## Crystals that contain boron compared by band gap and density

For 20 crystals that contain boron, the band gap and density were calculated with LDA, using ABINIT, and the results are collected in the following table.

```
crystal	structure	band gap (eV)	density (g/cm³)
AlBN2	P-6m2	2.365	2.3
BN	R3m	3.982	2.4
BP	zinc blende	1.159	3.1
BPO4	P3_121	7.423	3.2
Al2BAsP2	I-4m2	0.531	3.2
AlB2PN2	P3m1	0.000	3.2
GaBN2	P-6m2	1.241	3.7
AlBAs2	P-6m2	0.000	3.7
BN	rock salt	1.615	4.0
AlBN2	R-3m	2.930	4.1
AlGaB2N4	P3m1	3.581	4.4
YB2	P6/mmm	0.000	5.3
BAs	zinc blende	1.118	5.4
NbB2	P6/mmm	0.000	7.1
Cr2B	I4/mcm	0.000	7.1
Ti3PbB	Pm-3m	0.000	7.8
HfAlB4	Pmmm	0.000	7.8
Mn2B	I4/mcm	0.000	8.0
HfB2	P6/mmm	0.000	11.7
Hf3PbB	Pm-3m	0.000	13.6
```

As a rule, though with some exceptions, the crystals with a higher density are those with a smaller band gap. BAs departs from this tendency. Its density is higher than that of AlB2PN2 (5.4 g/cm³ against 3.2 g/cm³), yet its band gap is larger (1.118 eV against 0.000 eV).

As a rule, LDA yields volumes a little below measured values and, accordingly, densities a little above them. Calculations of this kind do not establish whether all of these crystals can be made, and some of them exist only on paper.